## Computed volume per atom and net spin moment per atom for crystals that contain iron

Here we collect volume per atom and net spin moment per atom of 9 crystals that contain iron, each value calculated with PBEsol using VASP.

| crystal | volume per atom (Å³) | net moment per atom (μB) |
|---|---|---|
| La2FeP2Se (P-6m2) | 29.8 | 0.7 |
| Mn3Fe6Si2Ge (Immm) | 10.7 | 0.8 |
| MnFeNi5Pt (Imma) | 11.4 | 1.2 |
| Mn2FeCu4Pt (Pmm2) | 12.3 | 1.3 |
| Fe3Co3Ni5Pt (Pm) | 11.0 | 1.4 |
| Fe7CoNi5Pd (P4mm) | 11.1 | 1.6 |
| GaFe3 (Cu3Au type) | 11.6 | 1.7 |
| Fe2Co3Pt (P-3m1) | 11.6 | 1.8 |
| Fe9CoPd2 (P4/mmm) | 11.9 | 2.2 |

The net spin moment per atom spans from 0.7 μB for La2FeP2Se to 2.2 μB for Fe9CoPd2. For this set, knowing the volume per atom tells us little about the net spin moment per atom. Averaged over the 4 crystals that contain cobalt, the net spin moment per atom is 1.8 μB, against 1.1 μB for the rest.

These results do not settle whether all the crystals can be made. A few of them exist only on paper.